Using VASP with r2SCAN, the volume per atom, formation energy, minimum direct gap and effective hole mass were calculated for 8 crystals of space group R3, and the results are collected in the table below.

| crystal | volume per atom (Å³) | formation energy (eV/atom) | minimum direct gap (eV) | hole mass (mₑ) |
|---|---|---|---|---|
| Si5Ge7 | 21.552 | 0.0255 | 0.7 | 0.16 |
| Ge7Te6Se | 27.421 | -0.0476 | 0.9 | 0.21 |
| Ga5InN6 | 12.075 | -0.5616 | 1.7 | 0.44 |
| Cd3SeS2 | 26.578 | -0.7781 | 1.4 | 0.36 |
| ScAl2GaSe6 | 21.759 | -1.0305 | 1.3 | 0.86 |
| ScAlIn2O6 | 11.362 | -2.6787 | 3.2 | 1.60 |
| NaLiNb2O6 | 11.349 | -2.8148 | 3.8 | 2.78 |
| Li2TaNbO6 | 10.531 | -2.9215 | 4.1 | 1.91 |

Crystals with a larger minimum direct gap mostly have a smaller volume per atom, although this is a tendency and not a strict rule. Cd3SeS2 and Si5Ge7 go against this tendency. Cd3SeS2 has the larger minimum direct gap of the two (1.4 eV against 0.7 eV), but its volume per atom (26.578 Å³) is larger than that of Si5Ge7 (21.552 Å³). The 3 crystals that contain selenium have a mean volume per atom of 25.253 Å³, while the others have a mean volume per atom of 13.374 Å³.